Density and elastic constant C11 for crystals that contain mercury

Below are density and elastic constant C11 for 8 crystals that contain mercury. The values were computed with WC, using SIESTA. Unlike the other values, the mean atomic mass is not computed. It is derived from the formula.

\begin{tabular}{lrrr}
\hline
crystal & mean atomic mass (u) & density (g/cm³) & C11 (GPa) \\
\hline
CdHgSeS (P3m1) & 106.0 & 6.44 & 77.42 \\
HgSe2 (Pa-3) & 119.5 & 7.95 & 71.56 \\
HgPb2Te3 (P-3m1) & 166.3 & 8.76 & 67.89 \\
MgHgSe2 (P3m1) & 95.7 & 5.61 & 67.01 \\
MgHgPb2As4 (I-4) & 117.4 & 6.48 & 57.38 \\
Li2HgSiSe4 (I-42m) & 69.8 & 4.92 & 56.22 \\
MgHgTe2 (P3m1) & 120.0 & 5.72 & 55.26 \\
HgSO4 (F-43m) & 49.4 & 3.22 & 51.69 \\
\hline
\end{tabular}

Density and elastic constant C11 tend to rise together: where density is higher, elastic constant C11 is mostly higher. HgPb2Te3 and CdHgSeS depart from this. The density of HgPb2Te3 is higher (8.76 g/cm³ against 6.44 g/cm³), but its elastic constant C11 is lower (67.89 GPa against 77.42 GPa). Crystals that contain selenium (4 of them) average 68.05 GPa in elastic constant C11. The remaining crystals average 58.05 GPa. Although CdHgSeS and MgHgPb2As4 are nearly equal in density, at 6.44 g/cm³ and 6.48 g/cm³, their elastic constant C11 differs clearly, at 77.42 GPa and 57.38 GPa.